### Results: effective electron mass and minimum direct gap of crystals that contain lead

For 11 crystals that contain lead, we calculated the effective electron mass and minimum direct gap with mBJ in VASP, and the results are collected below. Before these calculations, all structures had been relaxed using PBE.

| crystal | electron mass (mₑ) | minimum direct gap (eV) |
|---|---|---|
| Zn2PbO4 (spinel) | 0.25 | 0.70 |
| Cu2PbO2 (I4_1/amd) | 0.41 | 1.02 |
| Si2PbC3 (Imm2) | 0.35 | 1.29 |
| Sr2SnPbO6 (I4/m) | 0.33 | 1.62 |
| Ba2TiPbO6 (Fm-3m) | 0.34 | 1.76 |
| Ta2Pb2O7 (Fd-3m) | 0.96 | 1.97 |
| TaPb2BiO6 (R-3) | 0.69 | 2.79 |
| MgCdPb2O4 (Pm) | 0.65 | 2.96 |
| ZrAl2PbO6 (I-42m) | 1.15 | 3.31 |
| ZrSnPb2O6 (P4mm) | 0.41 | 3.38 |
| HfAl2PbO6 (Imm2) | 1.36 | 4.48 |

The effective electron mass and the minimum direct gap go roughly together in this table, in that a larger effective electron mass usually comes with a larger minimum direct gap. One exception is Ta2Pb2O7 against ZrSnPb2O6: Ta2Pb2O7 has the larger effective electron mass (0.96 mₑ against 0.41 mₑ), yet its minimum direct gap is smaller, at 1.97 eV compared with 3.38 eV. Of all the entries, HfAl2PbO6 comes out with the largest minimum direct gap (4.48 eV) and Zn2PbO4 with the smallest minimum direct gap (0.70 eV).